Using MACE with MACE-MPA-0, we obtained the maximum shift of a host atom and outward shift of the neighbours of 11 point defects in crystals that contain tantalum, listed in the table below.

| crystal | crystal structure | defect | max. shift of a host atom (Å) | mean outward shift of neighbours (Å) |
|---|---|---|---|---|
| KLiTa2O6 | R3 | O vacancy (3-fold site), cell of 29 atoms | 0.928 | 0.124 |
| ZrTaC2 | P4/mmm | Zr vacancy, cell of 31 atoms | 0.073 | 0.018 |
| TaCrO4 | Cmmm | Cr-on-Ta antisite, −3% biaxial strain in the (001) plane, cell of 24 atoms | 0.108 | -0.017 |
| TaNbN2 | Pmm2 | Ta-on-Nb antisite, cell of 32 atoms | 0.022 | -0.021 |
| LiTaO3 | R-3 | Li vacancy, cell of 39 atoms | 0.179 | 0.086 |
| TaSe2 | – | Se vacancy, sheet, cell of 35 atoms | 0.831 | 0.340 |
| Ta10Si3Ge3 | Fmm2 | Ge vacancy (next to 1 Si and 8 Ta), cell of 31 atoms | 0.155 | -0.067 |
| ScTaMo4 | F-43m | Ta vacancy, cell of 23 atoms | 0.028 | 0.013 |
| TaWN2 | Imm2 | N vacancy, cell of 31 atoms | 0.052 | -0.041 |
| TaInO4 | P2/c | Ta vacancy, cell of 23 atoms | 0.336 | 0.179 |
| K2TaNbO6 | P4mm | O vacancy (next to 1 Nb), cell of 29 atoms | 0.166 | 0.166 |

Crystals with a larger maximum shift of a host atom mostly have a larger outward shift of the neighbours as well. Compare the Ge vacancy in Ta10Si3Ge3 and the Ta vacancy in ScTaMo4: the maximum shift of a host atom is 0.155 Å for the Ge vacancy in Ta10Si3Ge3 and 0.028 Å for the Ta vacancy in ScTaMo4, while the outward shift of the neighbours is -0.067 Å and 0.013 Å. Against the tendency, the outward shift of the neighbours of the Ge vacancy in Ta10Si3Ge3 is smaller. At the top of the maximum shift of a host atom range stands the O vacancy in KLiTa2O6 with 0.928 Å. At the bottom stands the Ta-on-Nb antisite in TaNbN2 with 0.022 Å.